Calculations with LAK in VASP 6.6.1 provide the mean nearest-neighbour distance and density of 7 crystals with the zinc-blende structure that contain nitrogen, which are given in the table below. The mean atomic mass is included for reference. It is derived from the formula, not from the calculations.

```json
[
  {"crystal": "InN", "mean nearest-neighbour distance (Å)": 2.19, "density (g/cm³)": 6.61, "mean atomic mass (u)": 64},
  {"crystal": "ScN", "mean nearest-neighbour distance (Å)": 2.13, "density (g/cm³)": 3.28, "mean atomic mass (u)": 29},
  {"crystal": "HfN", "mean nearest-neighbour distance (Å)": 2.13, "density (g/cm³)": 10.75, "mean atomic mass (u)": 96},
  {"crystal": "GaN", "mean nearest-neighbour distance (Å)": 1.97, "density (g/cm³)": 5.86, "mean atomic mass (u)": 42},
  {"crystal": "VN", "mean nearest-neighbour distance (Å)": 1.93, "density (g/cm³)": 4.85, "mean atomic mass (u)": 32},
  {"crystal": "AlN", "mean nearest-neighbour distance (Å)": 1.90, "density (g/cm³)": 3.24, "mean atomic mass (u)": 20},
  {"crystal": "BN", "mean nearest-neighbour distance (Å)": 1.57, "density (g/cm³)": 3.45, "mean atomic mass (u)": 12}
]
```

The mean nearest-neighbour distance ranges from 1.57 Å for BN to 2.19 Å for InN. In general, a higher mean atomic mass goes together with a larger mean nearest-neighbour distance. GaN and ScN form an exception: with mean atomic mass values of 42 u and 29 u, the mean nearest-neighbour distance of GaN (1.97 Å) is smaller than that of ScN (2.13 Å).